## Calculated densities of states near the Fermi level of crystals of space group P6_3/mmc

We calculated the densities of states near the Fermi level of 9 crystals of space group P6_3/mmc with rSCAN as implemented in VASP, and the values are collected in the table. Structural relaxation had been carried out beforehand with r2SCAN, and those structures were used without change. Unlike the other columns, the mean atomic mass was derived from the chemical formula rather than from the calculations.

```
crystal	DOS within 0.2 eV of the Fermi level (states/eV per atom)	mean atomic mass (u)
Pt2Si	0.359	139.4
BaTiTe3	0.397	113.6
Ni2Si	0.536	48.5
V3Si	0.817	45.2
V3Ge	0.843	56.4
V3Pb	1.172	90.0
V3Sn	1.179	67.9
Sc2Al	1.209	39.0
La2In	1.382	130.9
```

Of the crystals in the table, La2In had the highest density of states near the Fermi level (1.382 states/eV per atom) and Pt2Si the lowest density of states near the Fermi level (0.359 states/eV per atom). No clear relation between the density of states near the Fermi level and the mean atomic mass was found in this table.

The mean density of states near the Fermi level was 0.571 states/eV per atom among the 3 crystals that contain silicon and 1.030 states/eV per atom among those that did not. In the series V3Si 0.817 states/eV per atom, V3Ge 0.843 states/eV per atom, V3Sn 1.179 states/eV per atom, V3Pb 1.172 states/eV per atom, where only one element changed down a group, the density of states near the Fermi level did not change monotonically.